Below are calculated change in volume per atom and substitution energy for 7 point defects in crystals that contain selenium. The values come from MACE-MPA-0 calculations run in MACE.

```
crystal   crystal structure                      defect  change in volume (%)  substitution energy (eV)
Hg2SeS                 P3m1  Br-doped, cell of 32 atoms                 2.427                     -0.62
Ti5Se4                 I4/m  Hf-doped, cell of 27 atoms                 1.408                      0.20
Zn4SeS3               P-43m  Ga-doped, cell of 32 atoms                -0.426                      0.56
Mn2ZnSe4           I4_1/amd  Cu-doped, cell of 28 atoms                -1.735                      0.57
ZnSe            zinc blende  Ga-doped, cell of 32 atoms                -0.185                      0.69
CuBiSeO              P4/nmm  As-doped, cell of 32 atoms                -0.258                      0.76
Sn3Te2Se              P-3m1   P-doped, cell of 24 atoms                -1.740                      1.09
```

Br-doped Hg2SeS has the largest change in volume per atom in the table (2.427 %), and P-doped Sn3Te2Se has the smallest change in volume per atom (-1.740 %). A larger change in volume per atom mostly goes with a lower substitution energy. The trend does not hold for Ga-doped ZnSe compared with Ga-doped Zn4SeS3. With a change in volume per atom of -0.185 % against -0.426 %, Ga-doped ZnSe still has the higher substitution energy, 0.69 eV against 0.56 eV. As-doped CuBiSeO versus Cu-doped Mn2ZnSe4 is a further counterexample: the change in volume per atom is larger for As-doped CuBiSeO (-0.258 % against -1.735 %), whereas the substitution energy is higher for As-doped CuBiSeO (0.76 eV against 0.57 eV). Charge state: neutral. Reservoir for exchanged atoms: the pure elements.